Using Quantum ESPRESSO and PBEsol, the distance to the site's neighbours, change in volume per atom and substitution energy were calculated for 9 point defects in crystals that contain nitrogen, as listed in the table below.

| crystal | crystal structure | defect | mean distance to neighbours (Å) | change in volume (%) | substitution energy (eV) |
|---|---|---|---|---|---|
| InN | wurtzite | Ti-doped, cell of 36 atoms | 1.95 | −1.0 | −3.12 |
| Si3N4 | P6_3/m | C-doped, cell of 42 atoms | 1.81 | 0.9 | 3.79 |
| ZrSi2Ge3N8 | R-3m | Se-doped, cell of 28 atoms | 2.21 | 6.4 | 3.65 |
| BaSrBrN | R3m | O-doped, cell of 28 atoms | 2.70 | −1.4 | −3.25 |
| ZnSiN2 | R3m | Al-doped, cell of 28 atoms | 1.80 | 0.4 | −0.60 |
| MoN | P6_3/mmc | Ti-doped, cell of 32 atoms | 2.12 | −0.4 | −3.15 |
| Hf2Nb2CN3 | Pm | Bi-doped, cell of 32 atoms | 2.38 | 3.3 | 6.60 |
| ZrNb2CN2 | Immm | Hf-doped, cell of 30 atoms | 2.22 | −0.2 | −0.07 |
| ZrTiCN | R3m | O-doped, cell of 28 atoms | 2.28 | 0.2 | −1.90 |

As a rule, the change in volume per atom and the substitution energy go up together here, though not in every case. It does not hold for Se-doped ZrSi2Ge3N8 and C-doped Si3N4. Here the crystal with the larger change in volume per atom, Se-doped ZrSi2Ge3N8 (6.4 % against 0.9 %), is also the one whose substitution energy is lower (3.65 eV against 3.79 eV).

All defects here are neutral. Their energies refer to atoms exchanged with the pure elements.